## Point defects in crystals that contain oxygen: maximum gap near the Fermi level and maximum atomic spin moment

We calculated the maximum gap near the Fermi level and maximum atomic spin moment of 16 point defects in crystals that contain oxygen with PBE, using Quantum ESPRESSO, and the results are listed below.

```
crystal,crystal structure,defect,max. gap near the Fermi level (eV),max. spin moment of an atom (μB)
SiO2,I-4,"B-doped, cell of 36 atoms",5.231,0.19
SiCO4,C222_1,12.5% N,4.663,0.41
CsInWMoO8,P3m1,"Cs interstitial, cell of 37 atoms",3.497,0.11
YAlO3,R-3c,16.7% N,3.311,0.52
Si2N2O,Cmc2_1,12.5% Bi,3.296,0.21
CsLiTeO4,I-4,"Ta-doped, cell of 28 atoms",2.754,0.20
Mg2SiGeO6,R3,"Sb-doped, cell of 40 atoms",2.624,0.14
ZrO2,P2_1/c,12.5% N,2.453,0.57
BaCuB2O5,C2,"O vacancy (site 1 of 3), cell of 26 atoms",2.285,0.59
LiO,P6_3/mmc,"Li vacancy (site 2 of 2), cell of 31 atoms",2.015,0.11
Si3SnO8,C2/m,6.25% N,1.685,0.62
AlInO3,R32,"F interstitial, cell of 41 atoms",1.301,0.60
LuVO4,I4_1/a,"V vacancy, cell of 23 atoms",1.134,0.90
AuAsO4,C2/c,"Au vacancy, cell of 35 atoms",1.046,0.43
Ti2MnNiO6,R3,"Mn-on-Ni antisite, cell of 40 atoms",0.405,3.87
BeCo2O3,Imm2,"Be vacancy, cell of 29 atoms",0.229,2.10
```

B-doped SiO2 comes out on top in maximum gap near the Fermi level, at 5.231 eV, while the Be vacancy in BeCo2O3 sits at the bottom with 0.229 eV. If you compare pairs of crystals, the one with the larger maximum gap near the Fermi level mostly has the smaller maximum atomic spin moment. An example that breaks the pattern: YAlO3 with 16.7% N (maximum gap near the Fermi level 3.311 eV, maximum atomic spin moment 0.52 μB) and the Li vacancy in LiO (maximum gap near the Fermi level 2.015 eV, maximum atomic spin moment 0.11 μB). Although the maximum gap near the Fermi level of YAlO3 with 16.7% N is larger, its maximum atomic spin moment is larger. Crystals that contain silicon (5 of them) have a mean maximum gap near the Fermi level of 3.500 eV, whereas the other crystals average 1.857 eV.